Results for films with (111) faces: electron affinity and ionisation energy

The table lists the electron affinity and ionisation energy of 14 films with (111) faces, which we calculate with r2SCAN in GPAW.

| crystal | crystal structure | film | electron affinity (eV) | ionisation energy (eV) |
|---|---|---|---|---|
| K2S(111) | antifluorite | 8.6 Å | 0.8 | 3.3 |
| K2Te(111) | antifluorite | 19.0 Å | 1.1 | 3.6 |
| Mg2Si(111) | antifluorite | 11.0 Å | 2.6 | 3.4 |
| Rb2SnBr6(111) | Fm-3m | 18.4 Å | 4.8 | 6.6 |
| Ca2Si(111) | antifluorite | 4.1 Å | 1.9 | 2.8 |
| C(111) | diamond | 16.5 Å, H-capped | 0.5 | 3.5 |
| Ag2O(111) | Pn-3m | 5.6 Å | 4.6 | 5.4 |
| Rb2PtI6(111) | Fm-3m | 6.4 Å | 4.6 | 5.8 |
| Ba2Si(111) | antifluorite | 18.5 Å | 1.6 | 1.9 |
| Cs2SnCl6(111) | Fm-3m | 6.0 Å | 3.6 | 7.1 |
| Si(111) | diamond | 6.3 Å, H-capped | 3.4 | 5.0 |
| Sn(111) | diamond | 15.1 Å, H-capped | 4.4 | 4.6 |
| Rb2PdCl6(111) | Fm-3m | 5.7 Å | 5.2 | 7.1 |
| Na2S(111) | antifluorite | 11.3 Å | 1.2 | 4.2 |

The electron affinity is largest for Rb2PdCl6(111), at 5.2 eV, and smallest for C(111), at 0.5 eV. Crystals with a larger electron affinity mostly have a higher ionisation energy as well. Ba2Si(111) departs from this tendency. Its electron affinity is larger than that of C(111) (1.6 eV against 0.5 eV), but its ionisation energy is lower (1.9 eV against 3.5 eV). Another exception concerns Mg2Si(111) and Na2S(111). The electron affinity of Mg2Si(111) reaches 2.6 eV, while that of Na2S(111) is 1.2 eV, but the ionisation energy of Mg2Si(111) is lower at 3.4 eV compared with 4.2 eV for Na2S(111). Averaging over the 3 crystals that contain rubidium, we obtain an electron affinity of 4.9 eV. The remaining crystals average 2.3 eV.